Each row is one of 18 point defects in crystals that contain silicon. The columns hold density of states near the Fermi level, change in volume per atom and distance to the site's neighbours. The values come from r2SCAN+SOC calculations run in the unnamed plane-wave code.

| crystal | crystal structure | defect | DOS within 0.4 eV of the Fermi level (states/eV per atom) | change in volume (%) | mean distance to neighbours (Å) |
|---|---|---|---|---|---|
| Nb5Si3 | P6_3/mcm | 5% Hf | 0.677 | 0.594 | 2.691 |
| VSiC2 | P3m1 | 25% Bi | 0.240 | 14.447 | 2.439 |
| Si2Sn | C2/m | 25% As | 0.240 | -2.907 | 2.617 |
| ThSi2 | I4_1/amd | 25% La | 0.586 | 1.352 | 3.190 |
| NiSi | P2_13 | Sn-doped, cell of 32 atoms | 0.340 | 2.926 | 2.551 |
| HfTiSiC | Pm | Ga-doped, cell of 32 atoms | 0.393 | 0.383 | 2.609 |
| V3Si | Pm-3n | As-doped, cell of 32 atoms | 1.149 | 0.276 | 2.643 |
| Ti6SiGe2 | P-62m | Sb-doped, cell of 54 atoms | 0.633 | 1.170 | 2.689 |
| AlCo2Si2 | P-3m1 | Mn-doped, cell of 30 atoms | 0.430 | 0.588 | 2.457 |
| FeSi | CsCl type | As-doped, cell of 32 atoms | 0.594 | 1.577 | 2.392 |
| LaSi | Pnma | As-doped, cell of 32 atoms | 0.729 | 0.539 | 2.933 |
| BaSi2 | CdI2 type | 11.1% Sc | 0.272 | -3.098 | 3.064 |
| YSi2 | I4_1/amd | Sb-doped, cell of 54 atoms | 0.387 | 1.892 | 2.657 |
| PtSi | Pnma | 12.5% Zr | 0.358 | 3.378 | 2.760 |
| HfNi2Si2 | I4/mmm | W-doped, cell of 45 atoms | 0.504 | -1.011 | 2.930 |
| Sc2AlSi2 | P4/mbm | Tl-doped, cell of 30 atoms | 0.358 | 1.495 | 2.752 |
| Cr3Si | Pm-3n | Sn-doped, cell of 32 atoms | 0.694 | 2.986 | 2.695 |
| Pt2Si | P-62m | 16.7% Ni | 0.274 | -2.950 | 2.718 |

Nb5Si3 with 5% Hf and Pt2Si with 16.7% Ni are close in distance to the site's neighbours (2.691 Å and 2.718 Å). They are far apart in density of states near the Fermi level (0.677 states/eV per atom and 0.274 states/eV per atom). Knowing the distance to the site's neighbours of a crystal here says little about its density of states near the Fermi level.